Computed with revPBE (SIESTA 5.4.2): mean nearest-neighbour distance and formation energy for 16 crystals that contain silicon.

| crystal | mean nearest-neighbour distance (Å) | formation energy (eV/atom) |
|---|---|---|
| Ir4Si3Ge (Pm) | 2.45 | −0.558 |
| Co3NiSi8 (Cmmm) | 2.33 | −0.389 |
| SiO2 (P3_121) | 1.64 | −2.565 |
| Co3PdSi4 (Pm) | 2.31 | −0.439 |
| YRe2SiC (Cmcm) | 2.22 | −0.495 |
| Si2GeO6 (C222) | 1.65 | −2.152 |
| Co3IrSi4 (R3) | 2.36 | −0.546 |
| NiIr3Si4 (Pm) | 2.41 | −0.619 |
| Ti3NiSi8 (Cmmm) | 2.52 | −0.244 |
| SiSn (rock salt) | 2.86 | 0.379 |
| NiPdSi (P6_3/mmc) | 2.45 | −0.461 |
| Zr3SiO8 (R-3m) | 2.07 | −2.849 |
| TiPdSi (F222) | 2.63 | −0.417 |
| GeSiO3 (cubic perovskite) | 1.97 | −1.526 |
| Co3PdSi3Ge (Pm) | 2.33 | −0.371 |
| VNi4Si10 (R-3m) | 2.37 | −0.234 |

At 0.379 eV/atom, the formation energy of SiSn is the highest here. The formation energy of Zr3SiO8, −2.849 eV/atom, is the lowest. The mean nearest-neighbour distance and the formation energy tend to move together: larger mean nearest-neighbour distance, higher formation energy. Ir4Si3Ge breaks the pattern relative to Co3NiSi8, with a larger mean nearest-neighbour distance (2.45 Å vs 2.33 Å) but a lower formation energy (−0.558 eV/atom vs −0.389 eV/atom). Mean formation energy: −2.273 eV/atom for the 4 crystals that contain oxygen, −0.366 eV/atom for the others.